**Results for germanium-doped crystals: distance to the site's neighbours and change in volume per atom**

The following table gives calculated values for 17 germanium-doped crystals: the distance to the site's neighbours and change in volume per atom, obtained with LDA in CP2K 2026.2.

```
crystal    crystal structure                      defect  mean distance to neighbours (Å)  change in volume (%)
In6SbAs4P                 R3  Ge-doped, cell of 24 atoms                            2.574                -0.262
ZnSiAsP                   Cc  Ge-doped, cell of 32 atoms                            2.354                 0.551
AlIn2SbP2               Imm2  Ge-doped, cell of 30 atoms                            2.506                -1.553
NaBi2            cubic Laves  Ge-doped, cell of 24 atoms                            3.083                -2.004
Al2GaBP4                Pmm2  Ge-doped, cell of 32 atoms                            2.407                 3.114
Sb2AsS2                 C2/m  Ge-doped, cell of 30 atoms                            2.604                -0.210
CoNi3Si8                Cmmm  Ge-doped, cell of 24 atoms                            2.531                 1.058
AlBSb2                   R3m  Ge-doped, cell of 28 atoms                            2.720                 3.586
Si7C                   P-43m  Ge-doped, cell of 32 atoms                            2.096                 0.468
Al5AsP4                  R3m  Ge-doped, cell of 30 atoms                            2.412                 0.944
SiPbC2                  P3m1  Ge-doped, cell of 48 atoms                            2.043                 0.473
AlGa2Sb2P               P3m1  Ge-doped, cell of 24 atoms                            2.413                -2.248
SiS2               CdI2 type  Ge-doped, cell of 27 atoms                            2.358                 0.911
Ga3AlAs4                Pmm2  Ge-doped, cell of 32 atoms                            2.485                 1.026
Al2Ni              CdI2 type  Ge-doped, cell of 27 atoms                            2.422                 0.177
Al2AsP                   R3m  Ge-doped, cell of 28 atoms                            2.411                 0.244
Al2InAs3                C222  Ge-doped, cell of 24 atoms                            2.480                 0.309
```

No clear connection between the change in volume per atom and the distance to the site's neighbours can be read from this table. The change in volume per atom ranges from -2.248 % for Ge-doped AlGa2Sb2P to 3.586 % for Ge-doped AlBSb2.